For 11 crystals that contain cadmium we list here the band gaps, which were obtained from calculations with HSE06@PBE, carried out in GPAW. It should be said that the structures were not relaxed in these calculations but had been relaxed beforehand with r2SCAN. Of the quantities in the table, only the mean atomic mass is not a calculated result, being given by the formula of each crystal.

| crystal | structure | band gap (eV) | mean atomic mass (u) |
|---|---|---|---|
| Cd5HgTe6 | Cm | 1.1 | 127 |
| MgCd3HgSe5 | Cm | 1.3 | 96 |
| Zn2CdSn3Se3S3 | P31m | 1.3 | 78 |
| Zn2CdHg2PbS6 | P1 | 1.5 | 87 |
| Cd2SeS | I2_12_12_1 | 1.6 | 84 |
| ZnCdSe2 | Pmc2_1 | 1.7 | 84 |
| MgZn2Cd3O6 | P31m | 1.8 | 49 |
| MgCdO2 | P4/mmm | 1.8 | 42 |
| CdZnS2 | Ima2 | 2.4 | 60 |
| Mg3Zn2CdS6 | Pm | 3.2 | 42 |
| CdSi2SnO6 | C2/c | 4.1 | 38 |

A tendency can be seen between the two properties, in that a larger band gap usually comes with a lower mean atomic mass. A departure from this tendency is seen for Zn2CdHg2PbS6 and Zn2CdSn3Se3S3. Of the two, Zn2CdHg2PbS6 has the larger band gap, 1.5 eV compared with 1.3 eV, whereas its mean atomic mass, 87 u, is higher than the 78 u of Zn2CdSn3Se3S3.

The 3 crystals that contain mercury have a mean band gap of 1.3 eV, whereas the others average 2.2 eV. Among these crystals the band gap is largest for CdSi2SnO6, at 4.1 eV, and smallest for Cd5HgTe6, at 1.1 eV.